The values below are calculated, not measured. They give the density of states near the Fermi level and maximum atomic spin moment of 16 crystals of space group R-3m, from LDA runs in GPAW. The atomic positions and cells had been relaxed with PBEsol before these runs.

```
crystal     DOS within 0.2 eV of the Fermi level (states/eV per atom)  max. spin moment of an atom (μB)
Co3Pb2                                                          1.478                             1.144
CoRu                                                            1.393                             0.457
Nb2FePt3                                                        1.348                             2.048
MnFeCo3Ni3                                                      1.347                             2.550
Ni5Cu3                                                          1.270                             0.330
Co3PtGeS2                                                       1.129                             0.457
Co5Cu3                                                          1.122                             1.530
CoPd                                                            1.109                             1.838
FeNi                                                            1.082                             2.202
FeCoS2                                                          1.040                             2.655
Hf2FePt3                                                        0.949                             1.957
Fe2SeO                                                          0.894                             2.734
FePd                                                            0.858                             2.774
Mn2Co3S2                                                        0.811                             3.369
Mn2GaInNi4                                                      0.671                             3.162
Mn2GaNi4Pb                                                      0.634                             3.212
```

The density of states near the Fermi level is highest for Co3Pb2 (1.478 states/eV per atom) and lowest for Mn2GaNi4Pb (0.634 states/eV per atom). Crystals with a larger maximum atomic spin moment mostly have a lower density of states near the Fermi level. There are exceptions. CoPd and MnFeCo3Ni3 are a counterexample. With 2.550 μB against 1.838 μB, MnFeCo3Ni3 has the larger maximum atomic spin moment. But its density of states near the Fermi level is higher: 1.347 states/eV per atom, against 1.109 states/eV per atom for CoPd. The density of states near the Fermi level averages 0.866 states/eV per atom over the 4 crystals that contain manganese. Over the other crystals it averages 1.139 states/eV per atom.